Maximum atomic spin moment, density and band gap for crystals of space group R3

The maximum atomic spin moment, density and band gap below were calculated for 6 crystals of space group R3 with r2SCAN, using the unnamed code.

```
crystal    max. spin moment of an atom (μB)  density (g/cm³)  band gap (eV)
MnBiO3                                3.959             8.42            0.7
TiFe2BiO6                             3.675             6.65            0.0
Ni3SeO6                               1.648             6.03            0.9
Ni3SO6                                1.637             5.56            1.6
Ti2CoNiO6                             2.516             5.08            1.4
Ti2MnNiO6                             4.043             4.89            1.3
```

A higher density tends to go with a smaller band gap. Against this tendency, the density of Ni3SO6 exceeds that of Ti2MnNiO6 (5.56 g/cm³ against 4.89 g/cm³), while its band gap is larger: 1.6 eV against 1.3 eV. Of all entries, Ni3SO6 has the largest band gap (1.6 eV) and TiFe2BiO6 the smallest (0.0 eV).